## Calculated values of mean nearest-neighbour distance and maximum zone-centre phonon frequency without LO shift for crystals of space group Cmmm

The following table gives the mean nearest-neighbour distance and maximum zone-centre phonon frequency without LO shift for 11 crystals of space group Cmmm. These values come from PET-OMat-S calculations carried out in UPET 0.3.1.

```
crystal   mean nearest-neighbour distance (Å)  max. phonon at Γ, no LO shift (cm⁻¹)
TiCrO4                                 1.9452                                 742.8
HfSnO4                                 2.0923                                 737.2
HfSiN                                  2.1267                                 678.7
Al4NiCu                                2.4724                                 366.1
Al3CuRu2                               2.5554                                 380.5
CrNiPdPt                               2.5751                                 252.2
SrCd2S3                                2.6449                                 289.7
TiAl2                                  2.7280                                 346.1
NbAl3                                  2.7317                                 357.2
TiAl3                                  2.7324                                 368.0
Pb4SeS3                                3.0113                                 209.5
```

A higher maximum zone-centre phonon frequency without LO shift is, in most cases, accompanied by a smaller mean nearest-neighbour distance. Compared with CrNiPdPt, TiAl3 has a higher maximum zone-centre phonon frequency without LO shift (368.0 cm⁻¹ against 252.2 cm⁻¹) but a larger mean nearest-neighbour distance (2.7324 Å against 2.5751 Å), contrary to the trend. The comparison of NbAl3 with SrCd2S3 gives another counterexample. Of the two, NbAl3 has the higher maximum zone-centre phonon frequency without LO shift, 357.2 cm⁻¹ against 289.7 cm⁻¹. Its mean nearest-neighbour distance, however, is larger than that of SrCd2S3, 2.7317 Å against 2.6449 Å. The largest mean nearest-neighbour distance in the set belongs to Pb4SeS3, at 3.0113 Å, while TiCrO4 has the smallest mean nearest-neighbour distance, at 1.9452 Å.